This table contains 9 crystals of space group P4/mmm. Their maximum atomic spin moments were computed in the unnamed plane-wave code with r2SCAN. Relaxation of the crystal structures was carried out earlier with PBEsol. Unlike the other columns, the mean atomic mass follows directly from the formula.

```
crystal,max. spin moment of an atom (μB),mean atomic mass (u)
Co3BN3,2.19,32.8
BaCaRu2O6,1.11,47.6
Ba2CrNiO6,1.21,48.1
MnFe3Ni12,3.52,57.9
Fe5Co4Pt,3.14,71.0
Ba2CrHgS4,3.11,81.9
Fe2NiIr,3.14,90.7
FeNiPt2,3.45,126.2
NiPt,0.92,126.9
```

The largest maximum atomic spin moment in the table is found for MnFe3Ni12 (3.52 μB), the smallest for NiPt (0.92 μB). No clear relation between the mean atomic mass and the maximum atomic spin moment is seen in this table. A clear difference in maximum atomic spin moment is found between FeNiPt2 (3.45 μB) and NiPt (0.92 μB), despite a nearly identical mean atomic mass of 126.2 u and 126.9 u.